This table gives calculated values of Fermi velocity and density of states near the Fermi level for 11 crystals that contain silicon. The calculations were done with RPBE in SIESTA 5.4.2. The crystal structures used here had already been relaxed with PBEsol, which is a different method. The mean atomic mass in the table is not a result of the calculations. It follows directly from the chemical formula.

```
crystal                mean Fermi velocity (×10⁵ m/s)  DOS within 0.2 eV of the Fermi level (states/eV per atom)  mean atomic mass (u)
NiSi2 (fluorite)                                  6.8                                                        0.3                 38.29
CoMoSi (half-Heusler)                             1.8                                                        1.5                 60.99
NiRuSi2 (P4/mmm)                                  4.7                                                        0.3                 53.98
CoSi2 (fluorite)                                  7.5                                                        0.3                 38.37
CoRuSi2 (P4/mmm)                                  3.9                                                        0.5                 54.04
MnFePdSi (F-43m)                                  4.6                                                        0.4                 61.32
ZrHfSiN (R3m)                                     5.9                                                        0.4                 77.95
NiSi2 (P-3m1)                                     9.7                                                        0.3                 38.29
MnFe2Si (Heusler)                                 1.4                                                        1.0                 48.68
Mn2CdSi (P4/mmm)                                  3.8                                                        0.6                 62.59
NiIrSi2 (Pmm2)                                    5.4                                                        0.3                 76.77
```

Broadly speaking, where the density of states near the Fermi level is higher, the Fermi velocity is lower. Compared with NiRuSi2, ZrHfSiN has the higher density of states near the Fermi level (0.4 states/eV per atom against 0.3 states/eV per atom), yet its Fermi velocity of 5.9 ×10⁵ m/s is higher than the 4.7 ×10⁵ m/s of NiRuSi2. The highest Fermi velocity in this table is that of NiSi2 (P-3m1), 9.7 ×10⁵ m/s, while the lowest is that of MnFe2Si, 1.4 ×10⁵ m/s.